**Table of Poisson's ratio and density for crystals that contain silicon**

For 10 crystals that contain silicon, the Poisson's ratio and density were computed with PET-OMat-S, using UPET 0.3.1. The results are given in the table.

```
crystal	structure	Poisson's ratio	density (g/cm³)
Si6Ge3C	Cm	0.2147	3.458
Si7Ge5	Cm	0.2062	3.574
SrGaSi	Pmna	0.2442	4.251
Si3GeSnC3	Pm	0.2189	4.558
Zr5SiN8	I-4	0.3708	5.177
ZrHfTi2Si6Ge2	C2	0.2156	5.930
Ta3Co2NiSi3	P3m1	0.3383	9.765
Zr2VW3Si3	Amm2	0.2859	9.980
Hf2SiN3	C2/m	0.2443	11.159
PdPtSi	Pm	0.3801	12.418
```

The Poisson's ratio and the density tend to go together in this table: a higher Poisson's ratio usually comes with a higher density. The trend does not hold for Zr5SiN8 and Hf2SiN3. The Poisson's ratio is 0.3708 for Zr5SiN8 and 0.2443 for Hf2SiN3, while the density is 5.177 g/cm³ and 11.159 g/cm³ respectively, so the density of Zr5SiN8 is lower.